Birefringence and mean nearest-neighbour distance of crystals that contain strontium

The table lists birefringence and mean nearest-neighbour distance for 10 crystals that contain strontium, calculated with PBEsol in VASP 6.6.1.

| crystal | structure | birefringence, extraordinary less ordinary index | mean nearest-neighbour distance (Å) |
|---|---|---|---|
| Sr4Te3Se | Pm-3m | 0.00 | 3.262 |
| Sr3CdF8 | Pm-3m | 0.00 | 2.415 |
| Sr2ZrHfO6 | I4/m | 0.04 | 2.173 |
| SrBi2O6 | P-31m | -0.33 | 2.170 |
| Ba3SrTaNbO9 | P3m1 | -0.09 | 2.169 |
| K2SrTa2O7 | I4/mmm | -0.14 | 2.142 |
| BaSrMgTeO6 | F-43m | 0.00 | 2.128 |
| Sr2TiSnO6 | I4/m | 0.02 | 2.092 |
| BaSrTi2O6 | P4mm | -0.09 | 2.086 |
| SrCaHfGeO6 | F-43m | 0.00 | 2.075 |

Across these crystals, the birefringence gives no clear indication of the mean nearest-neighbour distance.